# Crystals that contain aluminium: net spin moments per atom

We calculated the net spin moments per atom of 8 crystals that contain aluminium with PBE, using FLEUR, and the results are listed below. The crystal structures had been relaxed with PBEsol before these calculations. The mean atomic mass in the table is not a calculated result. It follows directly from the formula.

```
crystal	structure	net moment per atom (μB)	mean atomic mass (u)
Al2Co	CdI2 type	0.15	37.6
Mn3AlC	Pm-3m	0.74	40.8
Al4CoCu3	P3m1	0.13	44.7
SrCeAlO4	I4mm	0.14	45.5
Al2Co9Ge	P-3m1	0.89	54.7
AlInFe2Co4	R-3m	1.25	61.2
Al4FeHgSe8	F-43m	0.29	71.2
Al3CoIr2	C2/m	0.03	87.4
```

Knowing the net spin moment per atom of one of these crystals tells you little about its mean atomic mass. AlInFe2Co4 comes out on top in net spin moment per atom, at 1.25 μB, while Al3CoIr2 sits at the bottom with 0.03 μB.